Data: elastic constant C11 and Young's modulus of 10 crystals that contain tantalum, each value calculated in UPET with PET-OMAD-S.

```
crystal,structure,C11 (GPa),Young's modulus (GPa)
TaNbVN3,P3m1,561.2,511
Ta2NbCN2,P-6m2,500.1,437
TaNbC2,P4/nmm,476.8,378
Hf4TiTa5Si6,P3,298.4,200
Ta3SiC4,P-43m,291.2,190
Ta2CuRu,I4/mmm,246.5,158
TaNbSi,P3m1,230.4,147
TaNbV2O10,P4,204.8,120
Ta2Pt6Si,P-6,339.3,95
TaCu3Se4,P-43m,73.3,54
```

Crystals with a higher Young's modulus mostly have a higher elastic constant C11 as well. Compare Ta2CuRu with Ta2Pt6Si: the Young's modulus is 158 GPa and 95 GPa, so Ta2CuRu has the higher Young's modulus. The elastic constant C11 of Ta2CuRu (246.5 GPa) is nevertheless lower than that of Ta2Pt6Si (339.3 GPa). Highest value of elastic constant C11: TaNbVN3, 561.2 GPa. Lowest value: TaCu3Se4, 73.3 GPa.